Collected below are the Fermi velocity, net spin moment per atom and density of states near the Fermi level of 11 crystals that contain vanadium, obtained from LDA calculations carried out with Quantum ESPRESSO 7.5.

| crystal | structure | mean Fermi velocity (×10⁵ m/s) | net moment per atom (μB) | DOS within 0.2 eV of the Fermi level (states/eV per atom) |
|---|---|---|---|---|
| VSe2 | CdI2 type | 3.257 | 0.001 | 0.8 |
| VMoN2 | P4/mmm | 4.033 | 0.000 | 0.8 |
| VMn2Al | Heusler | 2.301 | 0.457 | 0.8 |
| VTe2 | CdI2 type | 3.010 | 0.002 | 0.9 |
| VAlCo2 | Heusler | 1.934 | 0.422 | 0.9 |
| NbVC2 | P-6m2 | 2.710 | 0.001 | 0.9 |
| VAlFeCo | F-43m | 1.633 | 0.210 | 1.0 |
| VPd3 | Cu3Au type | 2.262 | 0.294 | 1.1 |
| VC | WC type | 2.523 | 0.001 | 1.1 |
| La2ScV | Pmm2 | 2.131 | 0.505 | 1.3 |
| VFe | CsCl type | 2.619 | 0.349 | 1.5 |

The net spin moment per atom ranges from 0.000 μB for VMoN2 to 0.505 μB for La2ScV. A larger net spin moment per atom generally goes along with a lower Fermi velocity in this table.

The tendency is not without exceptions. Thus VMn2Al has a larger net spin moment per atom than VAlFeCo (0.457 μB against 0.210 μB), yet its Fermi velocity is higher: 2.301 ×10⁵ m/s compared with 1.633 ×10⁵ m/s. Averaged over the 3 crystals that contain aluminium, the net spin moment per atom is 0.363 μB, whereas the others average 0.144 μB.